Minimum optical phonon frequency and band gap calculated for crystals that contain barium

Listed below are 11 crystals that contain barium together with their minimum optical phonon frequency and band gap. Each value comes from a calculation with r2SCAN in the unnamed code.

| crystal | structure | min. optical phonon at Γ (cm⁻¹) | band gap (eV) |
|---|---|---|---|
| Ba2TiTaO6 | Fm-3m | 127.60 | 0.00 |
| Ba2GeO4 | I4/mmm | 104.20 | 3.13 |
| BaGe2 | CdI2 type | 101.24 | 0.00 |
| BaW2O6 | C2/m | 82.87 | 1.59 |
| BaSi | Cmcm | 76.13 | 0.00 |
| BaPb2 | CdI2 type | 75.12 | 0.00 |
| BaHfZn2 | P4/mmm | 63.60 | 0.00 |
| BaNa2SiSe4 | I-42m | 62.61 | 2.67 |
| Ba2HfSe2S2 | I4/mmm | 59.85 | 1.02 |
| BaMg2Hg3O6 | C2/m | 32.27 | 2.46 |
| BaZrS3 | cubic perovskite | 26.85 | 0.80 |

There is no clear connection between the minimum optical phonon frequency and the band gap of these crystals.